## Density, volume per atom and band gap of crystals that contain gallium

For 14 crystals that contain gallium, we calculated the density, volume per atom and band gap with PBEsol in the unnamed code, and the results are collected in the table below. Mean atomic masses were taken from the formulas and are not results of the calculations.

| crystal | structure | density (g/cm³) | volume per atom (Å³) | band gap (eV) | mean atomic mass (u) |
|---|---|---|---|---|---|
| Ga4In4BiSb3As4 | R3m | 5.82 | 28.759 | 0.0 | 100.8 |
| ZnGaAuSe3 | Cm | 6.68 | 23.564 | 0.0 | 94.8 |
| Ga2O3 | P-4m2 | 5.53 | 11.260 | 0.0 | 37.5 |
| ScAlGa4In2O12 | P1 | 5.73 | 11.197 | 2.2 | 38.6 |
| Ga5As2P3 | Imm2 | 4.66 | 21.083 | 1.1 | 59.1 |
| Sc4GaN5 | C2/m | 4.90 | 10.835 | 0.3 | 32.0 |
| Ga2AgAuO4 | P-6m2 | 8.84 | 11.940 | 0.0 | 63.5 |
| Ga2S3 | I4_1md | 3.26 | 24.017 | 2.5 | 47.1 |
| Cs2LiGaH5F | Cm | 3.78 | 16.096 | 1.7 | 36.7 |
| GaAlN2 | Cmmm | 4.54 | 11.399 | 2.8 | 31.2 |
| LiLaGa5In | P4/mmm | 6.43 | 19.663 | 0.0 | 76.2 |
| Ga2PC2 | I4/mmm | 5.65 | 11.438 | 0.0 | 38.9 |
| Ga2AsP | F-43m | 4.77 | 21.346 | 1.0 | 61.3 |
| AlGaIn2As2P2 | Fmm2 | 4.66 | 23.964 | 0.7 | 67.3 |

A higher mean atomic mass is, for most entries, accompanied by a larger volume per atom. One departure from this trend involves LiLaGa5In and Ga2S3: although the mean atomic mass of LiLaGa5In is higher (76.2 u versus 47.1 u), its volume per atom, 19.663 Å³, is smaller than that of Ga2S3, 24.017 Å³. Averaged over the 4 crystals that contain arsenic, the volume per atom is 23.788 Å³. The remaining ones average 15.141 Å³. Calculations with PBEsol usually underestimate band gaps relative to measurement.